The following table gathers calculated band gap, ionisation energy and electron affinity for 8 films with (001) faces. The calculations were performed in VASP 6.6.1 at the r2SCAN+D4 level. The calculations start from structures that had been relaxed with r2SCAN.

| crystal | crystal structure | film | band gap (eV) | ionisation energy (eV) | electron affinity (eV) |
|---|---|---|---|---|---|
| CsI(001) | rock salt | 7.8 Å | 4.603 | 5.661 | 1.06 |
| NaHS(001) | P2_1/m | 11.6 Å | 3.977 | 5.472 | 1.50 |
| NaMgSb(001) | P4/nmm | 7.6 Å | 1.770 | 3.269 | 1.50 |
| MgH2(001) | rutile | 9.0 Å | 4.050 | 5.734 | 1.68 |
| BaCeO3(001) | Pnma | 12.4 Å | 2.296 | 5.321 | 3.03 |
| YbTe(001) | rock salt | 12.5 Å | 1.942 | 4.980 | 3.04 |
| LiInSi2O6(001) | C2/c | 10.1 Å | 2.226 | 6.240 | 4.01 |
| InAs(001) | Pa-3 | 11.1 Å | 0.617 | 5.003 | 4.39 |

In most cases, the crystal with the higher ionisation energy of a given pair is also the one with the larger band gap. Compare LiInSi2O6(001) with CsI(001). With 6.240 eV against 5.661 eV, LiInSi2O6(001) has a higher ionisation energy, yet its band gap of 2.226 eV is smaller than the 4.603 eV of CsI(001). No crystal in the table exceeds LiInSi2O6(001) in ionisation energy (6.240 eV), and none falls below NaMgSb(001) (3.269 eV).